**Degree of spin polarisation near the Fermi level, density and maximum atomic spin moment of crystals of three elements**

Below are degree of spin polarisation near the Fermi level, density and maximum atomic spin moment for 7 crystals of three elements. The values were computed with PBE, using VASP.

| crystal | structure | degree of spin polarisation (%) | density (g/cm³) | max. spin moment of an atom (μB) |
|---|---|---|---|---|
| MnNi2Ge2 | Cmcm | 6.37 | 7.415 | 3.5 |
| Fe3Co2Pd | P-3m1 | 74.60 | 8.735 | 2.8 |
| LuFePt | Imma | 36.84 | 13.826 | 2.4 |
| MnFe2Ni2 | I4mm | 5.09 | 8.726 | 2.3 |
| Co3Ni2Pt2 | I4/mmm | 69.99 | 13.083 | 1.8 |
| TaNiN2 | P-6m2 | 24.02 | 10.814 | 0.6 |
| TiAl4Mo | F222 | 4.34 | 4.352 | 0.5 |

As a tendency, degree of spin polarisation near the Fermi level is higher in crystals whose density is higher. The tendency does not hold for LuFePt and Fe3Co2Pd. Although the density of LuFePt (13.826 g/cm³) is higher than that of Fe3Co2Pd (8.735 g/cm³), its degree of spin polarisation near the Fermi level (36.84 %) is lower than that of Fe3Co2Pd (74.60 %). Degree of spin polarisation near the Fermi level ranges from 4.34 % for TiAl4Mo to 74.60 % for Fe3Co2Pd. Fe3Co2Pd and MnFe2Ni2 have nearly the same density (8.735 g/cm³ and 8.726 g/cm³) but clearly different degrees of spin polarisation near the Fermi level (74.60 % and 5.09 %).